## Crystals of space group P3m1 that contain sulfur compared by Drude plasma energy, basal-plane product of resistivity and mean free path and mean nearest-neighbour distance

For 13 crystals of space group P3m1 that contain sulfur the table gives Drude plasma energy, basal-plane product of resistivity and mean free path and mean nearest-neighbour distance. The numbers were calculated with PBE+D3(BJ), run in VASP. The formula alone gives the mean atomic mass. It does not depend on the calculations.

| crystal | Drude plasma energy (eV) | basal-plane product of resistivity and mean free path (×10⁻¹⁶ Ω m²) | mean atomic mass (u) | mean nearest-neighbour distance (Å) |
|---|---|---|---|---|
| Zr2Te2SeS | 2.1 | 35.36 | 91 | 2.73 |
| HfTeS | 2.0 | 39.54 | 113 | 2.65 |
| Zr2TeSeS2 | 2.2 | 33.58 | 76 | 2.63 |
| Pt2Te2SeS | 3.5 | 22.23 | 126 | 2.58 |
| NbSnSeS3 | 2.5 | 19.75 | 64 | 2.56 |
| PdTeS | 4.8 | 13.38 | 89 | 2.55 |
| ZrMoTeS3 | 2.3 | 15.34 | 68 | 2.54 |
| TaWSe2S2 | 2.1 | 21.04 | 98 | 2.49 |
| TaMoTeS3 | 2.2 | 22.24 | 83 | 2.49 |
| TaWSeS3 | 2.3 | 20.57 | 90 | 2.46 |
| NbWSeS3 | 2.3 | 19.77 | 75 | 2.46 |
| NbMoSeS3 | 2.2 | 19.39 | 61 | 2.45 |
| VWSeS3 | 1.6 | 34.69 | 68 | 2.40 |

As the basal-plane product of resistivity and mean free path goes up, the Drude plasma energy mostly goes down. Compare Pt2Te2SeS and NbMoSeS3. The basal-plane product of resistivity and mean free path of Pt2Te2SeS is larger (22.23 ×10⁻¹⁶ Ω m² against 19.39 ×10⁻¹⁶ Ω m²), but its Drude plasma energy is higher (3.5 eV against 2.2 eV). PdTeS has the highest Drude plasma energy in the table, 4.8 eV, while VWSeS3 has the lowest, 1.6 eV. Pt2Te2SeS and TaMoTeS3 have nearly the same basal-plane product of resistivity and mean free path, 22.23 ×10⁻¹⁶ Ω m² and 22.24 ×10⁻¹⁶ Ω m², but clearly different Drude plasma energies, 3.5 eV and 2.2 eV.